Point defects in crystals that contain molybdenum: density of states near the Fermi level, change in volume per atom and distance to the site's neighbours

For 13 point defects in crystals that contain molybdenum, we calculated the density of states near the Fermi level, change in volume per atom and distance to the site's neighbours. The calculations used PBEsol and were carried out in the unnamed plane-wave code.

```
crystal    crystal structure                      defect  DOS within 0.4 eV of the Fermi level (states/eV per atom)  change in volume (%)  mean distance to neighbours (Å)
AlMo3C2             P6_3/mmc                      25% Pb                                                      0.677                  2.61                             3.06
Al10WMo                 P312  In-doped, cell of 48 atoms                                                      0.200                  1.05                             2.84
WMo                     C2/m  Ta-doped, cell of 24 atoms                                                      0.542                  0.43                             2.74
W3Mo2                 I4/mmm  Ta-doped, cell of 25 atoms                                                      0.487                  0.45                             2.74
Al5Mo                 P6_322                      25% Mn                                                      0.234                 -1.60                             2.73
ReMoTe2S2               Imm2                      25% Sb                                                      0.485                  1.83                             2.67
Mo3Si5Ge                Fmm2  Al-doped, cell of 27 atoms                                                      0.215                  0.58                             2.65
MoSi2                 I4/mmm  Mn-doped, cell of 27 atoms                                                      0.184                 -1.36                             2.56
WMoSi4                  C2/m                      25% Fe                                                      0.172                 -1.29                             2.56
VMoB4                   Pmmm  Ti-doped, cell of 24 atoms                                                      0.421                  0.87                             2.34
Mo5SiB2               I4/mcm                      10% Cr                                                      0.662                 -2.15                             2.32
WMoN2                   P3m1  Cl-doped, cell of 32 atoms                                                      0.434                  2.84                             2.32
TiMo2SiC4               P3m1                      25% Ta                                                      0.476                  1.47                             2.04
```

AlMo3C2 with 25% Pb has the highest density of states near the Fermi level in the table. The lowest belongs to WMoSi4 with 25% Fe. In this table, the change in volume per atom and the density of states near the Fermi level show no clear relation.